Using PySCF, the minimum direct gaps of the 17 crystals of three elements collected in this table were computed with PBEsol+D3(BJ). Structural relaxation had been carried out separately with PBEsol, prior to the calculations reported here. Mean atomic masses were obtained from the formulas and are not outputs of the calculations.

```
crystal,mean atomic mass (u),minimum direct gap (eV)
Sr3SeO2 (P-3m1),62,1.80
GaAlN2 (P3m1),31,2.80
Si3SnC4 (P3m1),31,2.52
AlGa2Sb3 (P3m1),89,0.24
BaLiF3 (cubic perovskite),40,6.59
KBaF3 (cubic perovskite),47,4.39
GaIn3P4 (P-43m),67,0.74
CaSb2O6 (P-31m),42,2.88
Si3GeC4 (P3m1),26,3.10
InAgS2 (I-42d),72,0.18
Sr3SO2 (P-3m1),54,2.71
Si3PbC4 (P3m1),42,1.60
LaAlO3 (cubic perovskite),43,3.37
ZnSiO3 (R32),28,3.55
Sr3TeO2 (P-3m1),70,0.18
GaAlAs2 (P3m1),62,0.65
MgZnO2 (P-6m2),30,1.77
```

There is a general tendency for the minimum direct gap to be smaller where the mean atomic mass is higher. This does not hold for KBaF3 compared with MgZnO2. With a higher mean atomic mass, 47 u versus 30 u, KBaF3 nonetheless has a larger minimum direct gap, 4.39 eV versus 1.77 eV.